## Calculated longitudinal speed of sound, transverse speed of sound and shear modulus for crystals that contain sulfur

The table below lists the longitudinal speed of sound, transverse speed of sound and shear modulus of 20 crystals that contain sulfur, all calculated with PET-OMAD-S in UPET 0.3.1.

| crystal | structure | longitudinal speed of sound (km/s) | transverse speed of sound (km/s) | shear modulus (GPa) |
|---|---|---|---|---|
| ZrS | WC type | 6.7 | 4.0 | 94.81 |
| Hf2SiGeS2 | P-4m2 | 5.3 | 3.0 | 80.44 |
| Sc4S3N | Pm-3m | 7.5 | 4.4 | 76.57 |
| Hf2SN2 | P6_3/mmc | 5.3 | 2.8 | 75.96 |
| Be3CdSe3S | R3m | 5.1 | 2.8 | 34.62 |
| Ca2CdCuS4 | P4/mmm | 5.4 | 2.9 | 33.63 |
| Sr2SeS | P4/mmm | 4.6 | 2.6 | 29.38 |
| Zn3CdS4 | Cm | 5.0 | 2.5 | 28.08 |
| NaBiS2 | Cmmm | 3.9 | 2.2 | 26.39 |
| Cd2SnPb2S5 | R3m | 3.8 | 1.9 | 25.44 |
| Lu2ZnS4 | spinel | 4.3 | 2.1 | 25.42 |
| RbLuS2 | R-3m | 3.7 | 2.1 | 22.82 |
| Pb2TeS | P4/mmm | 3.1 | 1.7 | 22.80 |
| Al3GaTe2S4 | Cm | 4.0 | 2.4 | 20.48 |
| GaInSeS | Pm | 3.2 | 1.9 | 20.21 |
| SrGeTeS6 | P-31c | 4.5 | 2.2 | 17.97 |
| CdHgS2 | Cm | 3.6 | 1.5 | 14.94 |
| MgCd2TeS2 | P3m1 | 3.9 | 1.8 | 14.81 |
| Hg3SeS2 | P3m1 | 3.1 | 1.3 | 13.86 |
| Hg2SeS | P3m1 | 3.0 | 1.3 | 13.65 |

There is a general tendency in the table for a higher transverse speed of sound to go along with a higher shear modulus. The tendency does not hold everywhere. Compared with Cd2SnPb2S5, Al3GaTe2S4 has a higher transverse speed of sound (2.4 km/s against 1.9 km/s) but a lower shear modulus (20.48 GPa against 25.44 GPa). The 3 crystals that contain mercury have a mean shear modulus of 14.15 GPa, while the rest average 38.23 GPa.